Table of effective hole mass, mean nearest-neighbour distance and minimum direct gap for crystals that contain lithium

Below are the effective hole mass, mean nearest-neighbour distance and minimum direct gap of 8 crystals that contain lithium. They were calculated, not measured. The method was revTPSS, and the program was VASP.

```json
[
  {"crystal": "LiBiO3", "structure": "R-3", "hole mass (mₑ)": 2.68, "mean nearest-neighbour distance (Å)": 2.107, "minimum direct gap (eV)": 1.49},
  {"crystal": "Li2SnTeO6", "structure": "R3", "hole mass (mₑ)": 2.41, "mean nearest-neighbour distance (Å)": 1.959, "minimum direct gap (eV)": 2.20},
  {"crystal": "Li2TaAsO6", "structure": "R-3", "hole mass (mₑ)": 2.09, "mean nearest-neighbour distance (Å)": 1.885, "minimum direct gap (eV)": 3.33},
  {"crystal": "LiBO2", "structure": "P2_1/c", "hole mass (mₑ)": 2.04, "mean nearest-neighbour distance (Å)": 1.500, "minimum direct gap (eV)": 5.81},
  {"crystal": "Li2TaSbO6", "structure": "R-3", "hole mass (mₑ)": 2.01, "mean nearest-neighbour distance (Å)": 1.972, "minimum direct gap (eV)": 3.53},
  {"crystal": "LiNbO3", "structure": "R-3", "hole mass (mₑ)": 1.72, "mean nearest-neighbour distance (Å)": 1.954, "minimum direct gap (eV)": 3.82},
  {"crystal": "LiTaO3", "structure": "R-3", "hole mass (mₑ)": 1.64, "mean nearest-neighbour distance (Å)": 1.961, "minimum direct gap (eV)": 4.53},
  {"crystal": "NaLiS2", "structure": "P6_3/mmc", "hole mass (mₑ)": 0.79, "mean nearest-neighbour distance (Å)": 2.442, "minimum direct gap (eV)": 1.11}
]
```

Crystals with a larger minimum direct gap mostly have a smaller mean nearest-neighbour distance. LiTaO3 does not fit this pattern when set beside Li2TaAsO6. Its minimum direct gap is larger, 4.53 eV against 3.33 eV. Its mean nearest-neighbour distance is larger, 1.961 Å against 1.885 Å. A further counterexample is Li2TaSbO6 compared with Li2SnTeO6. The minimum direct gap of Li2TaSbO6 is 3.53 eV. The minimum direct gap of Li2SnTeO6 is 2.20 eV. Even so, the mean nearest-neighbour distance of Li2TaSbO6 is larger: 1.972 Å for Li2TaSbO6 against 1.959 Å for Li2SnTeO6. Sorted by mean nearest-neighbour distance, the table starts with LiBO2 at 1.500 Å. It ends with NaLiS2 at 2.442 Å.